Calculated transverse speed of sound and elastic constant C12 for crystals that contain cadmium

What follows is a table of transverse speed of sound and elastic constant C12 for 13 crystals that contain cadmium, all of it calculated with PET-MAD-S 1.6 in UPET.

```
crystal	structure	transverse speed of sound (km/s)	C12 (GPa)
ZrCd3	Cu3Au type	1.59	67.9
Sr3CdF8	Pm-3m	2.58	53.5
ScCd	CsCl type	2.44	53.5
Zn4CdSe2S3	R3m	2.37	48.5
LaCd	CsCl type	1.23	45.6
ZnCdSn2As4	I-4	2.21	43.5
ZnCdSnPbAs4	I-4	2.04	42.8
CdSe	rock salt	2.09	39.7
Al2CdCu	P-3m1	2.38	35.6
LiAlCd2Se4	I-42m	1.99	31.4
Na2CdSi	F-43m	2.16	28.6
Sr2CdSe2F2	P-4m2	2.37	20.6
MgZnCd2Te4	P-4m2	1.72	20.5
```

The elastic constants C12 range from 20.5 GPa for MgZnCd2Te4 up to 67.9 GPa for ZrCd3. Here the transverse speed of sound and the elastic constant C12 appear to go their own ways. These calculations do not show which of the crystals can be made in practice. Some of them exist only on paper.